The values below are calculated, not measured. They give the volumes per atom of 11 crystals that contain arsenic, from PBE runs in CP2K 2026.2. Unlike the other columns, the mean atomic mass follows directly from the formula.

```
crystal	structure	mean atomic mass (u)	volume per atom (Å³)
Ga2In2SbAsP2	P3m1	78	26.9
Mn4Sb3As	P-6m2	82	20.2
In3SbAsN	Cm	93	26.4
NiAs2	Pnnm	70	16.9
In3SbAsP	Imm2	95	31.0
GaIn3As4	Pmm2	89	28.4
Lu2Ga2SbAsP2	Pmm2	94	28.2
AlGa7Sb2As6	R3	76	23.5
NbAs	WC type	84	17.9
Ga2In3As2P3	Imm2	73	25.5
Nb3AsP2	Imm2	69	16.7
```

The table shows a trend. When the mean atomic mass is higher, the volume per atom is mostly larger too. Compare NbAs and Ga2In3As2P3: mean atomic mass 84 u and 73 u, volume per atom 17.9 Å³ and 25.5 Å³. Here the crystal with the higher mean atomic mass has the smaller volume per atom, against the trend. In3SbAsP has the largest volume per atom in the table, 31.0 Å³. Nb3AsP2 has the smallest, 16.7 Å³. The volume per atom averages 27.6 Å³ over the 5 crystals that contain indium. Over the other crystals it averages 20.6 Å³.

Measured volumes are usually slightly smaller than those from PBE. As a result, the calculated densities are slightly too low.